Table of density, minimum optical phonon frequency and maximum zone-centre phonon frequency without LO shift for crystals of space group P3m1

Calculations with PBEsol in ABINIT provided the density, minimum optical phonon frequency and maximum zone-centre phonon frequency without LO shift of the 6 crystals of space group P3m1 listed here.

```
crystal	density (g/cm³)	min. optical phonon at Γ (cm⁻¹)	max. phonon at Γ, no LO shift (cm⁻¹)
In6SbP5	4.98	25.98	322.61
Zn2CdTeS2	5.03	34.03	317.30
Zn3CdSeS3	4.71	43.22	338.22
AlInP2	3.71	75.76	411.42
Al2PN	2.75	143.75	648.93
Al2GaN3	4.23	144.30	773.37
```

In this set, Al2PN has the lowest density, 2.75 g/cm³, and Zn2CdTeS2 the highest, 5.03 g/cm³. Crystals with a higher density mostly have a lower maximum zone-centre phonon frequency without LO shift. Al2GaN3 does not follow this tendency: its density is higher than that of AlInP2 (4.23 g/cm³ compared with 3.71 g/cm³), yet its maximum zone-centre phonon frequency without LO shift is higher (773.37 cm⁻¹ compared with 411.42 cm⁻¹). The mean density is 3.56 g/cm³ for the 3 crystals that contain aluminium and 4.91 g/cm³ for all others.